Crystals that contain silicon: calculated density and basal-plane Drude plasma energy

The values in the table were obtained from PBEsol calculations in GPAW and cover the density and basal-plane Drude plasma energy of 11 crystals that contain silicon.

```
crystal           density (g/cm³)  basal-plane Drude plasma energy (eV)
ZrHfSiC (P4/mmm)              8.2                                  3.06
WMoSi2Ge2 (P4mm)              9.4                                  2.31
NbWSi4 (P4/mmm)               7.7                                  4.29
MoSiC2 (P-4m2)                5.3                                  5.66
WSiC2 (P-4m2)                 8.4                                  5.97
TaNbSi (P3m1)                 9.7                                  5.25
WSi (WC type)                12.0                                  3.50
NbWSi3Ge (P4mm)               8.4                                  4.23
CaSi2 (I4_1/amd)              2.6                                  4.45
WMoSi4 (P4/mmm)               8.1                                  2.39
TiNbSi2 (R-3m)                5.0                                  4.00
```

WSiC2 gave the highest basal-plane Drude plasma energy of all the crystals listed (5.97 eV), and WMoSi2Ge2 gave the lowest basal-plane Drude plasma energy (2.31 eV). In this table, the density and the basal-plane Drude plasma energy showed no clear relation. The 3 crystals that contain carbon had a mean basal-plane Drude plasma energy of 4.90 eV, against 3.80 eV for the remaining crystals.